## Selected crystals of two elements: calculated c-axis thermal expansion coefficient at 300 K, Grüneisen parameter, elastic constant C33 and elastic constant C44

For each of 10 crystals of two elements, the table gives the c-axis thermal expansion coefficient at 300 K, Grüneisen parameter, elastic constant C33 and elastic constant C44 as calculated with PET-OMAD-S in UPET 0.3.1.

```
crystal,c-axis thermal expansion coefficient at 300 K (×10⁻⁶/K),Grüneisen parameter at 300 K,C33 (GPa),C44 (GPa)
Al3Cu (P4/mmm),-11.4,1.913,146.41,34.9
CrSi2 (P6_222),5.5,1.621,383.86,129.4
WSi2 (P6_222),6.2,1.815,372.34,126.7
PdO (P4_2/mmc),6.4,1.014,325.26,29.1
TiS (WC type),7.8,1.486,338.78,142.6
LiPt (WC type),9.1,1.099,177.90,34.6
NbC (WC type),9.7,1.748,602.83,68.8
MgH2 (rutile),11.2,0.541,124.44,32.4
PdTe (NiAs type),13.8,2.253,160.51,24.5
Li3N (P6_3/mmc),22.1,1.460,191.04,48.1
```

The Grüneisen parameter is largest for PdTe and smallest for MgH2, at 2.253 and 0.541 respectively. The c-axis thermal expansion coefficient at 300 K does not follow the Grüneisen parameter in any consistent way here.